The table below lists the Fermi velocity and maximum atomic spin moment of 8 crystals of space group P3m1, and every value in it was calculated with r2SCAN in VASP 6.6.1.

| crystal | mean Fermi velocity (×10⁵ m/s) | max. spin moment of an atom (μB) |
|---|---|---|
| CoCuMo2 | 4.44 | 1.611 |
| NiPt2Rh | 3.58 | 1.127 |
| HfVC | 2.68 | 0.534 |
| CoNiPt2 | 3.65 | 2.121 |
| CoIrMo2 | 3.99 | 1.631 |
| CoNiMo2 | 3.48 | 1.583 |
| CoNiMo | 3.19 | 1.744 |
| CoRuMo2 | 4.06 | 1.559 |

Of all the crystals listed, CoCuMo2 has the highest Fermi velocity (4.44 ×10⁵ m/s) and HfVC the lowest (2.68 ×10⁵ m/s). Knowing the Fermi velocity of a crystal in this table does not tell us much about its maximum atomic spin moment, since the two show no clear relation here. Among the crystals listed, 5 contain molybdenum. Their Fermi velocity averages 3.83 ×10⁵ m/s, compared with 3.30 ×10⁵ m/s for the others.